The following table holds 11 crystals of space group I-4. For each of them the band gap, Poisson's ratio and mean nearest-neighbour distance were calculated with PBEsol, and the program used was Quantum ESPRESSO.

| crystal | band gap (eV) | Poisson's ratio | mean nearest-neighbour distance (Å) |
|---|---|---|---|
| Al2HgTe4 | 1.0 | 0.26 | 2.662 |
| Al2CdTe4 | 1.6 | 0.26 | 2.660 |
| AlCd2CuSe4 | 0.4 | 0.35 | 2.456 |
| ZnAlInSe4 | 1.4 | 0.27 | 2.445 |
| ZnAl2Se4 | 2.2 | 0.25 | 2.413 |
| MgZnSi2As4 | 1.1 | 0.29 | 2.404 |
| SiGeS4 | 2.3 | 0.22 | 2.152 |
| YAl2InN4 | 1.8 | 0.34 | 1.981 |
| BaMo2PbO8 | 3.1 | 0.36 | 1.923 |
| RbK2TaO8 | 3.2 | 0.30 | 1.846 |
| SnSiO4 | 3.3 | 0.23 | 1.685 |

Of all the crystals in the table, BaMo2PbO8 has the highest Poisson's ratio, 0.36, and SiGeS4 the lowest, 0.22. In this table, the Poisson's ratio and the band gap show no clear relation to each other. The mean Poisson's ratio is 0.25 for the 3 crystals that contain silicon and 0.30 for all the others.